### Volume per atom and density in crystals of space group R32, calculated values

This entry gives volume per atom and density for 8 crystals of space group R32. The values come from PET-OMAD-S calculations in UPET. Mean atomic mass does not depend on the calculations. The formula fixes it.

```
crystal     volume per atom (Å³)  mean atomic mass (u)  density (g/cm³)
BaHfAl2O6                   10.8                    47            7.191
GaInO3                      11.2                    47            6.888
BaAl2PbO6                   11.2                    49            7.307
LaSc2BO6                    12.0                    34            4.645
ScInO3                      12.2                    42            5.666
Sc2PbB2O7                   16.6                    36            3.592
Mg6AsP2Br3                  24.7                    44            2.931
SnO2                        25.8                    50            3.232
```

There is a tendency here. Crystals with a larger volume per atom usually have a lower density. An example that breaks the trend is BaAl2PbO6, whose volume per atom of 11.2 Å³ is larger than the 10.8 Å³ of BaHfAl2O6, but whose density of 7.307 g/cm³ is higher than the 7.191 g/cm³ of BaHfAl2O6. SnO2 has the largest volume per atom in the table, 25.8 Å³. BaHfAl2O6 has the smallest volume per atom, 10.8 Å³.

The calculations say nothing about whether all these crystals can be made. Several are hypothetical.